The table below lists the mean nearest-neighbour distance and band gap of 11 crystals of space group P-3m1 that contain fluorine, all calculated with PBEsol in VASP.

```
crystal   mean nearest-neighbour distance (Å)  band gap (eV)
NaLi2F3                                  2.09           7.40
RbKZrF6                                  2.19           6.85
BaCa2F6                                  2.37           6.65
LuF3                                     2.17           6.50
Cs2GeF6                                  2.11           6.12
Rb2GeF6                                  2.07           6.03
Cs2SnF6                                  2.24           5.61
Na2PtF6                                  2.09           2.26
Ag8O3F                                   2.30           0.00
Dy2CF2                                   2.38           0.00
Li2AgHF2                                 2.08           0.00
```

Sorting by band gap doesn't put the mean nearest-neighbour distance values in any recognisable order for this table. Of all the entries, Rb2GeF6 has the smallest mean nearest-neighbour distance (2.07 Å), while Dy2CF2 has the largest (2.38 Å).

With PBEsol, calculated band gaps are usually smaller than the measured values.